# Crystals of four elements: band gap on the k-point mesh and maximum atomic spin moment

Below, the table shows the band gap on the k-point mesh and maximum atomic spin moment of 12 crystals of four elements, as we calculate them with r2SCAN in VASP 6.6.1. The crystal structures come from an earlier relaxation with PBE+U. A gap below 0.1 eV counts as zero. We obtain the mean atomic mass from the formula, not from the calculations.

```
crystal       structure  gap on the k-point mesh (eV)  max. spin moment of an atom (μB)  mean atomic mass (u)
Rb2V2O5F2          C2/c                           3.2                               0.0                 35.53
Sr2NiP2O8          C2/m                           1.3                               1.7                 32.61
Ga6Ni2B4O17          Cm                           2.0                               1.7                 29.34
Cs2VTlF6           R-3m                           1.1                               1.9                 63.51
KNaCrO3            C2/c                           1.4                               2.0                 27.01
CsNaCrO3           Cmcm                           0.2                               2.0                 42.65
Cs2Ti4Cr2O13       C2/m                           0.4                               2.1                 36.63
CsNiHgF6           Imma                           0.8                               2.2                 56.24
VCrO2F2            C2/c                           0.0                               3.0                 28.82
NaSrFe2F7          Imma                           1.1                               3.7                 32.30
FeCu2AgF7          C2/c                           0.0                               3.8                 38.53
VFeSbO6          P4_2nm                           0.7                               4.1                 36.06
```

The maximum atomic spin moment and the band gap on the k-point mesh mostly move in opposite directions: a larger maximum atomic spin moment usually comes with a smaller band gap on the k-point mesh. Compared with CsNaCrO3, NaSrFe2F7 goes against the trend. It has a larger maximum atomic spin moment, 3.7 μB instead of 2.0 μB, and still its band gap on the k-point mesh of 1.1 eV is larger than the 0.2 eV of CsNaCrO3. The same happens with VFeSbO6 and VCrO2F2. VFeSbO6 has the larger maximum atomic spin moment, at 4.1 μB compared with 3.0 μB for VCrO2F2, but its band gap on the k-point mesh is larger, at 0.7 eV against 0.0 eV. The maximum atomic spin moment ranges from 0.0 μB for Rb2V2O5F2 up to 4.1 μB for VFeSbO6.